Calculated density of states near the Fermi level, maximum atomic spin moment and work function of films with (10-10) faces

Calculations with LDA in SIESTA 5.4.2 give the density of states near the Fermi level, maximum atomic spin moment and work function of the 8 films with (10-10) faces shown in the table. Structures had previously been relaxed with PBE.

| crystal | crystal structure | film | DOS within 0.2 eV of the Fermi level (states/eV per atom) | max. spin moment of an atom (μB) | work function (eV) |
|---|---|---|---|---|---|
| MnZnTe2(10-10) | P-3m1 | 7.1 Å | 0.499 | 4.294 | 5.04 |
| CrSb(10-10) | NiAs type | 7.0 Å | 0.511 | 3.280 | 4.96 |
| MnFeTe2(10-10) | P-3m1 | 14.4 Å | 0.938 | 3.865 | 4.79 |
| CoAg(10-10) | R-3m | 3.9 Å | 1.810 | 1.943 | 4.78 |
| Fe2Si(10-10) | P-3m1 | 13.6 Å | 0.775 | 2.545 | 4.72 |
| FeTe(10-10) | NiAs type | 7.1 Å | 1.473 | 2.200 | 4.70 |
| FeNi(10-10) | R-3m | 4.4 Å | 1.206 | 2.942 | 4.67 |
| FeGe(10-10) | P6/mmm | 14.3 Å | 0.770 | 2.189 | 4.48 |

Among these crystals the work function is largest for MnZnTe2(10-10) (5.04 eV) and smallest for FeGe(10-10) (4.48 eV). A larger work function tends to go with a larger maximum atomic spin moment. The tendency does not hold for CoAg(10-10) and FeNi(10-10): the work function of CoAg(10-10) is larger (4.78 eV against 4.67 eV), while its maximum atomic spin moment is smaller (1.943 μB against 2.942 μB). The work function of MnFeTe2(10-10) (4.79 eV) is close to that of CoAg(10-10) (4.78 eV), while the maximum atomic spin moment is 3.865 μB and 1.943 μB respectively.